### Density, volume per atom, maximum zone-centre phonon frequency without LO shift and minimum optical phonon frequency in crystals that contain chlorine, calculated values

The density, volume per atom, maximum zone-centre phonon frequency without LO shift and minimum optical phonon frequency shown for these 9 crystals that contain chlorine come from CHGNet 0.3.0 calculations run in the chgnet package.

| crystal | structure | density (g/cm³) | volume per atom (Å³) | max. phonon at Γ, no LO shift (cm⁻¹) | min. optical phonon at Γ (cm⁻¹) |
|---|---|---|---|---|---|
| PbClF | P4/nmm | 6.9 | 20.97 | 216.90 | 44 |
| Ba2Fe2Se2Cl2O | I4/mmm | 5.1 | 22.94 | 252.04 | 51 |
| Cd2AsCl | P3m1 | 4.5 | 31.27 | 152.88 | 25 |
| CsPbCl3 | cubic perovskite | 3.9 | 37.88 | 85.06 | -41 |
| CsGeCl3 | cubic perovskite | 3.4 | 30.70 | 90.37 | -126 |
| TiCl2 | fluorite | 3.3 | 19.77 | 228.31 | -173 |
| K3BrCl2 | P-3m1 | 2.5 | 29.42 | 108.28 | 47 |
| CsK3Cl4 | Pm-3m | 2.3 | 35.37 | 163.41 | 30 |
| LiCl | wurtzite | 1.6 | 21.57 | 290.19 | 58 |

The largest volume per atom is found for CsPbCl3 and the smallest for TiCl2, with 37.88 Å³ and 19.77 Å³. Crystals with a larger volume per atom tend to have a lower maximum zone-centre phonon frequency without LO shift, though not in every case. Ba2Fe2Se2Cl2O runs against this: its volume per atom is larger than that of PbClF (22.94 Å³ against 20.97 Å³), yet its maximum zone-centre phonon frequency without LO shift is higher (252.04 cm⁻¹ against 216.90 cm⁻¹). For the 3 crystals that contain caesium, the mean volume per atom comes to 34.65 Å³. For the others it comes to 24.32 Å³.

Phonon frequencies printed with a minus sign are imaginary. They show that the structure cannot remain stable in this form.